Maximum shift of a host atom and outward shift of the neighbours for a set of point defects in crystals that contain tellurium

Here are 13 point defects in crystals that contain tellurium with their maximum shift of a host atom and outward shift of the neighbours, all calculated with PBEsol in the unnamed plane-wave code.

| crystal | crystal structure | defect | max. shift of a host atom (Å) | mean outward shift of neighbours (Å) |
|---|---|---|---|---|
| Cd2TeSe | C222 | Cd-on-Te antisite, −3.6% biaxial strain in the (110) plane, cell of 32 atoms | 0.839 | −0.15 |
| Pb5Te4Se | I4/mmm | Pb-on-Te antisite (site 2 of 2), cell of 30 atoms | 0.206 | −0.01 |
| NiTe | NiAs type | Ni vacancy, +0.5% biaxial strain in the (0001) plane, cell of 31 atoms | 0.047 | 0.00 |
| GeSn4Te4Se | Cm | Se-on-Sn antisite (site 3 of 4), cell of 30 atoms | 0.148 | 0.01 |
| WTeSe | – | Se vacancy, sheet, cell of 35 atoms | 0.186 | −0.07 |
| TlAgTe | Pnma | Tl vacancy, cell of 23 atoms | 0.148 | −0.03 |
| Sn2TeS3 | Ima2 | S vacancy (site 2 of 2), cell of 23 atoms | 0.445 | 0.12 |
| ZnCdHgTe3 | P3m1 | Cd-on-Zn antisite, −2.4% biaxial strain in the (0001) plane, cell of 24 atoms | 0.164 | 0.13 |
| MgZn2Te3 | Cm | Mg vacancy (site 1 of 2), cell of 35 atoms | 0.355 | −0.30 |
| HfPtTe2Se2 | – | Pt vacancy, sheet, cell of 35 atoms | 0.779 | 0.08 |
| GaInTe2 | Pm | Ga vacancy (site 3 of 3), cell of 23 atoms | 0.167 | −0.02 |
| Pt2TeSe3 | – | Te vacancy, sheet, cell of 23 atoms | 0.143 | −0.01 |
| NbTe2 | C2/m | Te vacancy (site 2 of 3), cell of 26 atoms | 0.211 | 0.13 |

Here the maximum shift of a host atom and the outward shift of the neighbours seem unrelated, at least in any way the table makes clear. The maximum shift of a host atom is largest for the Cd-on-Te antisite in Cd2TeSe, at 0.839 Å, and smallest for the Ni vacancy in NiTe, at 0.047 Å.